Crystals that contain vanadium and their calculated maximum atomic spin moments

Calculations with PBE in Quantum ESPRESSO yielded the maximum atomic spin moments of 7 crystals that contain vanadium, which are listed below. All structures used here were relaxed beforehand with LDA. The mean atomic mass listed in the table follows from the composition and requires no calculation.

```
crystal	structure	mean atomic mass (u)	max. spin moment of an atom (μB)
VCrO4	Cmmm	27.8	1.8
VMnO4	Cmmm	28.3	2.2
VFeO4	Cmmm	28.5	1.3
VAuC2O6	R-3	36.8	1.5
TiV2WO8	Cmmm	38.5	1.0
HfVO4	Pmc2_1	48.9	0.7
HfV2WO8	Cmmm	49.4	1.2
```

- The maximum atomic spin moment ranges from 0.7 μB for HfVO4 to 2.2 μB for VMnO4.
- In general, a higher mean atomic mass is accompanied by a smaller maximum atomic spin moment.
- An exception is VMnO4: its mean atomic mass (28.3 u) is higher than that of VCrO4 (27.8 u), yet its maximum atomic spin moment (2.2 μB) is larger than that of VCrO4 (1.8 μB).
- The mean atomic mass of VMnO4 (28.3 u) is close to that of VFeO4 (28.5 u), whereas the maximum atomic spin moment is clearly different, 2.2 μB against 1.3 μB.